The table lists elastic constant C11, density and elastic constant C12 for 9 crystals that contain niobium, calculated with SevenNet-0+D3(BJ) in SevenNet.

```
crystal    structure  C11 (GPa)  density (g/cm³)  C12 (GPa)
NbCuO3          R-3c     319.61             6.04      209.3
YNbSi2O8         I-4     328.98             5.02      144.4
ScNbAs2        P-6m2     132.84             6.43       95.7
Na2TaNbO6         R3     217.11             5.71       80.5
NaNbO3           R3c     193.71             4.45       78.1
LiNbO3           R3c     171.39             4.56       65.9
KLiTaNbS6         R3      54.70             3.95       52.7
NaNbS3           R3c      67.97             3.26       47.3
KLiNb2O6          R3     135.41             4.31       40.9
```

In general, where the elastic constant C12 is higher, the elastic constant C11 is higher too. Compare ScNbAs2 (elastic constant C12 95.7 GPa, elastic constant C11 132.84 GPa) with NaNbO3 (elastic constant C12 78.1 GPa, elastic constant C11 193.71 GPa). Here the crystal with the higher elastic constant C12 has the lower elastic constant C11. Of all entries, YNbSi2O8 has the highest elastic constant C11, 328.98 GPa, and KLiTaNbS6 the lowest, 54.70 GPa.